The table below lists the defect formation energy and maximum gap near the Fermi level of 18 point defects in crystals that contain silicon, all calculated with PBEsol in VASP 6.6.1.

```
crystal,crystal structure,defect,defect formation energy (eV),max. gap near the Fermi level (eV)
SiGe,Cm,"Cu interstitial, cell of 31 atoms",1.4,0.2
Si7Ge,Amm2,"H interstitial, cell of 33 atoms",1.3,0.3
SiGe3Sn2N8,Cm,"N vacancy (site 5 of 6), cell of 27 atoms",2.0,0.3
Si2Ge,P3m1,"Si-on-Ge antisite (site 2 of 4), cell of 36 atoms",0.0,0.4
Si13Ge,Cm,"Ge-on-Si antisite (site 3 of 13), cell of 42 atoms",0.0,0.5
TiSiN2O,Cc,"Si vacancy, cell of 29 atoms",10.0,1.3
Cd2MoSiO7,Cm,"O vacancy (site 4 of 5), cell of 32 atoms",5.4,1.3
Si3Ge3N8,Pm,"N vacancy (site 2 of 8), cell of 27 atoms",4.4,1.5
SiSnSe2S2,C2,"Si-on-Sn antisite, +3% biaxial strain in the (001) plane, cell of 30 atoms",-0.4,1.7
Mg2SiSnO6,R3,"Si-on-Mg antisite (site 2 of 2), cell of 40 atoms",4.7,2.1
Sc2Ga2SiO8,C2/m,"O vacancy (next to 3 Ga and 1 Sc), cell of 38 atoms",4.9,2.5
ZnCdSi2O6,R3,"Cd-on-Zn antisite, cell of 40 atoms",0.9,3.0
MgZnSi2N4,Pc,"Zn-on-Mg antisite, cell of 32 atoms",1.6,3.4
Si3SnO8,Cmmm,"H interstitial, cell of 25 atoms",2.8,3.4
Al4SiO8,C2/m,"O vacancy (next to 3 Al), cell of 25 atoms",6.3,3.6
Si2GeN4,P2_1/m,"Si-on-Ge antisite, cell of 42 atoms",-2.5,3.7
Hf2SiGeO8,I-4,"Li interstitial, cell of 25 atoms",1.6,3.7
YScSi2O7,C2,"O vacancy (site 3 of 4), cell of 32 atoms",5.6,3.8
```

The defect formation energy and the maximum gap near the Fermi level don't appear to be related in any obvious way here. Of all the crystals listed, the O vacancy in YScSi2O7 has the largest maximum gap near the Fermi level and the Cu interstitial in SiGe the smallest maximum gap near the Fermi level: 3.8 eV and 0.2 eV, respectively.

These are neutral defects, with energies given for atom exchange with the pure elements.